For this exercise I calculated the formation energy and volume per atom of 9 crystals of two elements with PET-MAD-S 1.6, running UPET, and collected the results in the table below.

```
crystal  structure  formation energy (eV/atom)  volume per atom (Å³)
SnS2         Fd-3m                     -0.5207                 23.58
SrSi2       P4_332                     -0.4185                 23.25
LaPt5       P6/mmm                     -0.8416                 18.67
Ru2Ge3       P-4c2                     -0.3166                 15.32
V5In          Cmmm                      0.0210                 14.56
Re2C      P6_3/mmc                     -0.1201                 11.56
MoH       P4_2/mmc                      0.1970                  9.31
SiC2          P3m1                      0.2086                  8.83
SiC3           R3m                      0.3924                  8.04
```

- The highest formation energy in the table belongs to SiC3 (0.3924 eV/atom), the lowest to LaPt5 (-0.8416 eV/atom).
- In most cases, the crystals whose formation energy is higher are those whose volume per atom is smaller.
- There are exceptions, such as SnS2 and LaPt5: SnS2 has the higher formation energy (-0.5207 eV/atom against -0.8416 eV/atom), yet its volume per atom is larger (23.58 Å³ against 18.67 Å³).
- I split the table into the 3 crystals that contain carbon and the remaining ones. Their mean formation energies are 0.1603 eV/atom and -0.3132 eV/atom.